# Data on elastic constant C12 and Poisson's ratio for crystals that contain cobalt

Values of elastic constant C12 and Poisson's ratio are given for 16 crystals that contain cobalt. All were calculated with MACE-MPA-0 in MACE 0.3.16.

| crystal | C12 (GPa) | Poisson's ratio |
|---|---|---|
| AlCoNi (half-Heusler) | 112.8 | 0.4315 |
| CoPtW6 (P4/mmm) | 234.3 | 0.3878 |
| Co3Pd2Si10 (C2/m) | 131.0 | 0.3681 |
| FeCo3 (Cu3Au type) | 137.6 | 0.3547 |
| AlCoAg (P3m1) | 89.1 | 0.3478 |
| TiCo2PdSi8 (P4/mmm) | 93.6 | 0.3436 |
| CoCu5 (P-3m1) | 105.5 | 0.3314 |
| AlCoCuRh (F-43m) | 154.1 | 0.3311 |
| Al4CoPt (I422) | 140.5 | 0.3270 |
| MnCoTeSe (P3m1) | 48.1 | 0.3092 |
| NbCo2Ir (P4/mmm) | 225.8 | 0.3048 |
| Fe2Co2N (P4/mmm) | 131.8 | 0.3024 |
| Co3Au (Cu3Au type) | 144.1 | 0.2987 |
| Co3Te4 (Fd-3m) | 55.2 | 0.2936 |
| Co3Pt (Cu3Au type) | 161.0 | 0.2732 |
| Al2FeCo (Heusler) | 119.9 | 0.2245 |

The elastic constant C12 is highest for CoPtW6 (234.3 GPa) and lowest for MnCoTeSe (48.1 GPa). Between elastic constant C12 and Poisson's ratio there is no evident correlation here. The 3 crystals that contain platinum have a mean elastic constant C12 of 178.6 GPa, the remaining ones a mean of 119.1 GPa.